**Maximum shift of a host atom and outward shift of the neighbours for point defects in crystals that contain aluminium: calculated values**

Here we have 10 point defects in crystals that contain aluminium. Their maximum shift of a host atom and outward shift of the neighbours were computed with r2SCAN, using the unnamed code.

\begin{tabular}{lrrrr}
\hline
crystal & crystal structure & defect & max. shift of a host atom (Å) & mean outward shift of neighbours (Å) \\
\hline
Ti2AlC & P6\_3/mmc & Al-on-Ti antisite, cell of 32 atoms & 0.026 & 0.03 \\
GaAlP2 & P3m1 & Ga vacancy, cell of 35 atoms & 0.042 & -0.02 \\
VAlCo2 & Heusler & V vacancy, cell of 31 atoms & 0.075 & 0.07 \\
TaAlCu & Amm2 & Cu-on-Al antisite (next to 4 Al, 2 Cu and 6 Ta), cell of 36 atoms & 0.122 & -0.02 \\
Al2GaIn2P5 & R3m & In-on-Al antisite (site 1 of 2), cell of 30 atoms & 0.157 & 0.14 \\
SrAl2 & cubic Laves & Sr vacancy, cell of 47 atoms & 0.188 & -0.02 \\
Al2Ga4InP7 & R3m & In-on-P antisite (site 3 of 7), cell of 42 atoms & 0.227 & 0.21 \\
Na3LiAl4O8 & C2 & Na vacancy (site 2 of 2), cell of 31 atoms & 0.256 & 0.08 \\
Na7Al3O8 & P-1 & Na vacancy (site 7 of 7), cell of 35 atoms & 0.278 & 0.18 \\
AlGa5As3P3 & Pm & P vacancy (site 1 of 3), cell of 23 atoms & 0.511 & -0.11 \\
\hline
\end{tabular}

Of all entries, the In-on-P antisite in Al2Ga4InP7 has the largest outward shift of the neighbours, at 0.21 Å, and the P vacancy in AlGa5As3P3 the smallest, at -0.11 Å. Sorting the table by maximum shift of a host atom does not bring the outward shift of the neighbours into any clear order.